**Calculated work function and surface energy for a set of films with (010) faces**

The table below lists the work function and surface energy of 11 films with (010) faces, calculated with LDA in the unnamed code.

| crystal | crystal structure | film | work function (eV) | surface energy (J/m²) |
|---|---|---|---|---|
| CsK4(010) | C2/m | 7.4 Å | 2.428 | 0.115 |
| Ti2CoCu(010) | P2_1/m | 9.0 Å | 3.985 | 2.429 |
| Ti6C5N(010) | C2/m | 9.0 Å | 4.327 | 4.316 |
| NbWCN(010) | Cm | 4.4 Å | 4.374 | 3.784 |
| Al2CoCu(010) | Cmmm | 14.0 Å | 4.749 | 2.240 |
| Cu2AgSn(010) | P2_1/m | 8.7 Å | 4.854 | 1.038 |
| Ta2AsP(010) | Imm2 | 6.7 Å | 4.946 | 2.888 |
| NiPtSi2(010) | Pmc2_1 | 11.5 Å | 4.962 | 2.455 |
| NiPdSi2(010) | P2_1/m | 10.1 Å | 5.026 | 1.942 |
| FeCoNi(010) | Imm2 | 7.0 Å | 5.063 | 3.072 |
| Ir5Ru(010) | C2/m | 8.1 Å | 5.307 | 3.570 |

Ti6C5N(010) has the highest surface energy in the set, at 4.316 J/m², while the lowest surface energy belongs to CsK4(010), at 0.115 J/m². We see no consistent pattern linking work function to surface energy among these crystals. Cu2AgSn(010) and Ta2AsP(010) have nearly the same work function (4.854 eV and 4.946 eV), but their surface energy differs clearly: 1.038 J/m² against 2.888 J/m².